Density of states near the Fermi level and work function in films with (001) faces

The density of states near the Fermi level and work function of 17 films with (001) faces were calculated with LDA in CP2K 2026.2 and are tabulated below. The crystal structures were relaxed beforehand with PBEsol.

```
crystal,crystal structure,film,DOS within 0.2 eV of the Fermi level (states/eV per atom),work function (eV)
AlCo(001),P2_13,4.5 Å,0.694,4.175
CuSe2(001),Pa-3,12.1 Å,0.559,5.129
ZnAl2(001),Immm,16.9 Å,0.366,4.072
MoSi(001),P2_13,7.3 Å,0.729,4.640
Co3Se4(001),C2/m,10.6 Å,0.929,5.031
MgCu4P2(001),–,"9 Å, Mg at the surface",0.164,5.088
LaTiGe2(001),Cmcm,10.4 Å,1.031,3.606
Fe(001),bcc,4.3 Å,1.172,3.398
TiNiSi(001),Pnma,3.5 Å,1.179,3.974
FeB(001),Pnma,7.9 Å,0.661,4.922
ZrSi(001),Cmcm,13.1 Å,0.351,3.892
CoNiSiGe(001),P2_1/m,5.8 Å,0.576,4.338
Al2Cu(001),P2/m,6.5 Å,0.393,4.475
TiSi2(001),Fddd,10.6 Å,0.559,3.967
TiAl(001),C2/m,4.3 Å,1.468,4.018
TiN(001),rock salt,4.2 Å,0.524,2.990
V3Si4As2(001),C222,6.4 Å,0.860,4.700
```

The density of states near the Fermi level ranges from 0.164 states/eV per atom for MgCu4P2(001) to 1.468 states/eV per atom for TiAl(001). Across the table, work function does not follow density of states near the Fermi level in any evident way.